Using GPAW 26.7.0 with LDA, the net spin moment per atom, density of states near the Fermi level and degree of spin polarisation near the Fermi level were calculated for 6 crystals of space group P4/mmm, and the results are collected below. The structures used here are those obtained from an earlier relaxation with r2SCAN. The values of mean atomic mass derive from the composition, not from the calculations.

| crystal | net moment per atom (μB) | DOS within 0.2 eV of the Fermi level (states/eV per atom) | mean atomic mass (u) | degree of spin polarisation (%) |
|---|---|---|---|---|
| Ba2TaFeO6 | 0.39 | 0.2 | 60.74 | 49.82 |
| CdCoO2 | 0.75 | 1.2 | 50.84 | 96.26 |
| ZrRuPb2O6 | 0.13 | 0.4 | 70.27 | 3.59 |
| Mn4Ga5Ni | 0.96 | 0.5 | 62.71 | 24.33 |
| Ba2NbFeO6 | 0.39 | 0.3 | 51.94 | 42.08 |
| Mn4In5Ni | 1.28 | 0.8 | 85.25 | 36.81 |

Crystals with a higher degree of spin polarisation near the Fermi level tend to have a lower mean atomic mass. The tendency does not hold for Ba2TaFeO6 compared with Ba2NbFeO6. Although the degree of spin polarisation near the Fermi level of Ba2TaFeO6 is higher, 49.82 % as opposed to 42.08 %, its mean atomic mass of 60.74 u is higher than the 51.94 u of Ba2NbFeO6. The degree of spin polarisation near the Fermi level ranges from 3.59 % for ZrRuPb2O6 to 96.26 % for CdCoO2.